Each row gives one of 16 crystals that contain nitrogen, with the electronic permittivity, mean nearest-neighbour distance, effective electron mass and density calculated with PBE in VASP.

```
crystal            electronic relative permittivity  mean nearest-neighbour distance (Å)  electron mass (mₑ)  density (g/cm³)
Al2GaN3 (Immm)                                6.033                                 2.04                 0.4            5.166
Al2GaAsN2 (P2_1)                              7.991                                 2.02                 0.2            4.431
LaBe2N2Cl (P-6m2)                             7.333                                 2.06                 0.7            4.716
YInN2 (R-3m)                                  8.952                                 2.40                 0.2            6.948
SiGe5N8 (R-3m)                                6.723                                 1.93                 0.3            6.011
Al3BN4 (P3m1)                                 4.739                                 1.77                 0.4            3.217
TiSi2GeN4O2 (P1)                              4.231                                 1.71                 2.0            3.181
MgSiN2 (P3m1)                                 4.750                                 1.79                 0.3            3.011
YScIn2N4 (Pmm2)                               9.543                                 2.32                 0.2            6.644
Al2InN3 (Cmc2_1)                              5.542                                 1.95                 0.2            4.799
Si3Ge3N8 (R3)                                 5.186                                 1.77                 0.3            4.613
Mg4TiN4 (P-43m)                               6.349                                 2.08                 2.8            2.938
YScAlInN4 (Pmm2)                              8.470                                 2.21                 0.7            5.623
AlBN2 (R3m)                                   4.859                                 1.65                 0.4            3.276
NaLiN2O6 (R-3)                                2.401                                 1.48                 2.9            2.234
AlGaB2N4 (P3m1)                               5.189                                 1.66                 0.5            4.224
```

The electronic permittivity and the mean nearest-neighbour distance mostly rise together across the table. One exception is Al2GaAsN2. It has a higher electronic permittivity than Mg4TiN4, 7.991 against 6.349, but a smaller mean nearest-neighbour distance, 2.02 Å against 2.08 Å.

Calculations of this kind do not show whether all of these crystals can be made, and some exist only on paper.